For 12 crystals of space group Pmn2_1, the table gives the minimum direct gap and formation energy as calculated with PBE+D3(BJ). The calculations were run in Quantum ESPRESSO.

```
crystal    minimum direct gap (eV)  formation energy (eV/atom)
LiSbBr2F2                     2.87                       -1.79
AgSbBr2F2                     1.95                       -1.28
SnO                           1.88                       -1.22
CuSbBr2F2                     0.94                       -1.15
HgSO4                         1.79                       -1.06
Sb2S2IBr                      1.75                       -0.58
Al2PCl                        1.79                       -0.58
AlAuSe2                       0.38                       -0.35
In2PBr                        0.93                       -0.33
Sn2BrN                        0.42                       -0.27
In2NCl                        1.17                       -0.18
Sb4Te3Se3                     0.45                       -0.16
```

The minimum direct gap and the formation energy mostly move in opposite directions here: when the minimum direct gap is larger, the formation energy tends to be lower. In2NCl and AlAuSe2 go against this. The minimum direct gap of In2NCl is larger (1.17 eV against 0.38 eV), but its formation energy is higher than that of AlAuSe2 (-0.18 eV/atom against -0.35 eV/atom). Al2PCl and CuSbBr2F2 go against the tendency as well: Al2PCl has the larger minimum direct gap (1.79 eV against 0.94 eV), yet its formation energy of -0.58 eV/atom is higher than the -1.15 eV/atom of CuSbBr2F2.